We have now calculated the shear modulus, minimum optical phonon frequency and maximum zone-centre phonon frequency without LO shift for 13 crystals that contain yttrium, using PET-OMat-S in UPET, and the results are collected in the table.

| crystal | structure | shear modulus (GPa) | min. optical phonon at Γ (cm⁻¹) | max. phonon at Γ, no LO shift (cm⁻¹) |
|---|---|---|---|---|
| Y4AlInN6 | P3m1 | 37.0 | 55.90 | 723.88 |
| Y3Ag4 | R-3 | 21.3 | 36.12 | 155.56 |
| Y2GaRe4GeC2 | Amm2 | 60.8 | 82.17 | 857.50 |
| YSc2AlN4 | C2/m | 121.1 | -70.65 | 651.44 |
| YSc2GaN4 | P1 | 98.6 | 115.24 | 610.06 |
| YIn2Ru3 | P6/mmm | 37.2 | -103.49 | 260.98 |
| Y3Mg4Sc | Im-3m | 22.3 | 51.24 | 229.54 |
| YSc2GaN4 | Pmmm | 104.1 | -136.41 | 596.90 |
| CaY2Ge2 | P4/mbm | 37.4 | 87.85 | 218.07 |
| Y2MgCdNi | Cmmm | 24.8 | 62.21 | 209.97 |
| YOs2ReSi2 | Cmmm | 67.4 | -45.23 | 438.04 |
| GdYPt2Sb2 | R3m | 46.7 | 60.70 | 181.13 |
| YAu3 | Cu3Au type | 11.0 | 55.75 | 145.14 |

On the whole, the maximum zone-centre phonon frequency without LO shift follows the shear modulus upward, although some crystals may not fit the trend. Compare YOs2ReSi2 with Y4AlInN6. The shear modulus is higher for YOs2ReSi2 (67.4 GPa against 37.0 GPa), but the maximum zone-centre phonon frequency without LO shift of YOs2ReSi2 is lower (438.04 cm⁻¹ against 723.88 cm⁻¹). At the top end of the shear modulus column is YSc2AlN4 (121.1 GPa), and at the bottom end is YAu3 (11.0 GPa). Averaged over the 4 crystals that contain nitrogen, the shear modulus is 90.2 GPa. The other crystals average 36.5 GPa. The shear modulus barely separates Y4AlInN6 from CaY2Ge2, at 37.0 GPa and 37.4 GPa, while the maximum zone-centre phonon frequency without LO shift does, at 723.88 cm⁻¹ and 218.07 cm⁻¹. Where the table gives a negative frequency, the frequency is really imaginary, so that structure is not stable in the form shown.